The table below lists the longitudinal speed of sound and elastic constant C11 of 8 crystals that contain silicon. All values were calculated with PBEsol in the unnamed plane-wave code.

```
crystal	structure	longitudinal speed of sound (km/s)	C11 (GPa)
Ir3Si2	P-3m1	5.3	440.8
TaSiC2	P3m1	6.5	380.6
Ru4Si3Ge	R3	6.4	380.2
TaNi6Si4	P-6m2	6.3	310.1
CrCoRuSi	F-43m	6.6	309.2
Nb4AlSiN2	P-6m2	7.0	290.7
MnFePdSi	F-43m	6.1	269.1
Si3Ge11	R3m	5.5	150.9
```

The highest elastic constant C11 in the table belongs to Ir3Si2 (440.8 GPa), and the lowest to Si3Ge11 (150.9 GPa). Knowing the elastic constant C11 of a crystal in this set says little about its longitudinal speed of sound.